Using GPAW with RPBE, we computed the band gaps of 17 crystals that contain oxygen. The table gives the values. The structures used here had been relaxed beforehand with PBE. The mean atomic mass was not a result of the calculations. It follows from the formula. Band gaps from RPBE tend to be smaller than measured band gaps.

```
crystal	band gap (eV)	mean atomic mass (u)
TiSi2O6 (C222)	3.966	22.2
TiSiO4 (Pnc2)	2.142	23.3
KLiTi4O8 (F-43m)	0.000	26.1
Sr2TiCrO6 (P4/mmm)	0.000	37.1
TaNb2VO10 (Pm)	1.481	41.3
BaSrTi2O6 (P4/mmm)	1.834	41.7
SrNbO3 (I4/mcm)	0.000	45.7
LiTaO3 (P4/mbm)	2.444	47.2
Ba2TiMoO6 (P4/mmm)	0.000	51.4
YTaO4 (P-4m2)	2.428	55.6
WO3 (P-42_1m)	1.217	58.0
Ba2TiTaO6 (P4/mmm)	0.000	59.9
TiRuPb2O6 (P4/mmm)	0.000	65.9
LaLu2YO6 (Pm)	3.654	67.4
TiSnPb2O6 (Amm2)	2.081	67.7
HfO2 (I4_1/amd)	4.497	70.2
V2Au4O7 (P-3m1)	0.000	77.1
```

No clear trend linked the mean atomic mass to the band gap in this set of crystals.